This table contains 7 films that contain gallium and their minimum direct gap and ionisation energy, each calculated with PBEsol+D3(BJ) in GPAW. The calculations used structures previously relaxed with PBE.

| crystal | crystal structure | film | minimum direct gap (eV) | ionisation energy (eV) |
|---|---|---|---|---|
| AlGa2As3(010) | Imm2 | 12.2 Å | 1.190 | 5.1 |
| GaN(110) | zinc blende | 9.6 Å | 1.563 | 5.9 |
| GaP(11-20) | wurtzite | 7.8 Å | 1.979 | 5.5 |
| GaInSbAs(11-20) | R3m | 8.8 Å | 0.763 | 4.8 |
| Ga2O3(0001) | R-3c | 4.5 Å | 2.251 | 6.3 |
| Ga3BiAs2(100) | I-4m2 | 8.5 Å | 0.284 | 4.2 |
| GaAlN2(11-20) | P3m1 | 9.5 Å | 2.255 | 5.9 |

At 2.255 eV, the minimum direct gap of GaAlN2(11-20) is the largest in the set. That of Ga3BiAs2(100), 0.284 eV, is the smallest. In most cases, a higher ionisation energy goes with a larger minimum direct gap. The tendency does not hold for GaN(110) and GaP(11-20). Although GaN(110) has the higher ionisation energy, 5.9 eV compared with 5.5 eV, its minimum direct gap of 1.563 eV is smaller than the 1.979 eV of GaP(11-20).